Computed density of states near the Fermi level, volume per atom, formation energy and density for crystals of space group Imm2

I calculated the density of states near the Fermi level, volume per atom, formation energy and density of 10 crystals of space group Imm2 with r2SCAN, running VASP 6.6.1, and set out the values in the table below.

| crystal | DOS within 0.2 eV of the Fermi level (states/eV per atom) | volume per atom (Å³) | formation energy (eV/atom) | density (g/cm³) |
|---|---|---|---|---|
| RuRe3 | 0.7 | 14.4 | −0.06 | 19.02 |
| Hf2GeC | 0.7 | 15.3 | −0.20 | 12.00 |
| TaMoC2 | 0.6 | 11.0 | −0.25 | 11.41 |
| Ta3WN2 | 0.4 | 12.9 | −0.78 | 16.21 |
| Zr3HfNbN5 | 0.4 | 11.7 | −1.82 | 8.74 |
| TaMoN2 | 0.3 | 10.5 | −0.92 | 12.08 |
| GaSb2AsP2 | 0.3 | 26.3 | 0.19 | 4.73 |
| Cu2GeSe3 | 0.1 | 21.6 | −0.30 | 5.60 |
| Hf2SeS | 0.1 | 18.1 | −1.50 | 10.71 |
| Si3GeSn2 | 0.0 | 25.1 | 0.13 | 4.35 |

Looking down the table, I see that the crystals with a higher density of states near the Fermi level mostly show a higher density too. A counterexample: Hf2GeC (density of states near the Fermi level 0.7 states/eV per atom, density 12.00 g/cm³) and Ta3WN2 (density of states near the Fermi level 0.4 states/eV per atom, density 16.21 g/cm³). The density of states near the Fermi level of Hf2GeC is higher, yet its density is lower. Likewise, TaMoC2 has a higher density of states near the Fermi level than TaMoN2, at 0.6 states/eV per atom against 0.3 states/eV per atom, while its density of 11.41 g/cm³ is nonetheless lower than the value of 12.08 g/cm³ for TaMoN2.